Data set of point defects in crystals that contain germanium: distance to the site's neighbours and substitution energy

The distance to the site's neighbours and substitution energy listed here for 10 point defects in crystals that contain germanium are calculated values. We obtained them with r2SCAN+rVV10 in the unnamed code.

| crystal | crystal structure | defect | mean distance to neighbours (Å) | substitution energy (eV) |
|---|---|---|---|---|
| Ge | P6_3/mmc | H-doped, cell of 48 atoms | 2.422 | 2.232 |
| GeSnO4 | Cmmm | Sb-doped, cell of 24 atoms | 2.024 | 1.780 |
| MgGeSn4O6 | Pmm2 | N-doped, cell of 24 atoms | 2.043 | 4.042 |
| GeS2 | P4_2/nmc | Br-doped, cell of 24 atoms | 2.567 | 1.072 |
| GeSb2Te2Se2 | – | P-doped, sheet, cell of 28 atoms | 2.632 | 0.751 |
| Ge2Sb2Te5 | P-3m1 | Ir-doped, cell of 36 atoms | 2.715 | 0.684 |
| GeAs2Te4 | R-3m | Br-doped, cell of 28 atoms | 3.053 | -0.247 |
| MgGeAs2 | I-42d | Co-doped, cell of 40 atoms | 2.307 | 1.751 |
| Ge3Bi2Te6 | R3m | I-doped, cell of 33 atoms | 3.413 | 0.155 |
| CdGeP2 | I-42d | Ti-doped, cell of 32 atoms | 2.469 | -0.313 |

Across the table, a larger distance to the site's neighbours tends to go with a lower substitution energy. Ir-doped Ge2Sb2Te5 and Ti-doped CdGeP2 go against this tendency. Ir-doped Ge2Sb2Te5 has the larger distance to the site's neighbours of the two (2.715 Å against 2.469 Å), yet its substitution energy (0.684 eV) is higher than that of Ti-doped CdGeP2 (-0.313 eV).

Of the crystals in the table, 4 contain tellurium. Their substitution energy averages 0.336 eV, while the other crystals average 1.761 eV. Of the crystals listed, N-doped MgGeSn4O6 has the highest substitution energy (4.042 eV) and Ti-doped CdGeP2 the lowest (-0.313 eV).

Defect energies in this set are for neutral defects, with atoms exchanged with the pure elements.